Tabulated mean nearest-neighbour distance and minimum optical phonon frequency for crystals of two elements

The table that follows gives calculated values of mean nearest-neighbour distance and minimum optical phonon frequency for 12 crystals of two elements. All calculations were run in UPET with PET-OMat-S.

```
crystal,structure,mean nearest-neighbour distance (Å),min. optical phonon at Γ (cm⁻¹)
Ga4C3,R-3m,2.03,91.2
Si11Ge,R3,2.37,105.2
Ga8Pb3,Immm,2.75,-31.3
CaAl2,I4/mmm,2.94,163.5
Ag3Rh,P-6m2,2.84,46.4
B6P,R-3m,1.77,331.9
W2N,I4_1/amd,2.14,100.7
Si5Ge,P31m,2.37,96.9
Al2Rh,P4/mmm,2.55,181.9
Co7Pd,Fmmm,2.46,113.6
ThC12,Fm-3m,1.52,-791.2
Au3Pt4,R3m,2.82,18.3
```

No clear relation between minimum optical phonon frequency and mean nearest-neighbour distance emerges from this table. The mean nearest-neighbour distance ranges from 1.52 Å for ThC12 to 2.94 Å for CaAl2.

In the table of phonon frequencies, a negative entry denotes an imaginary frequency. Such a mode indicates that the structure is not stable in the form considered here.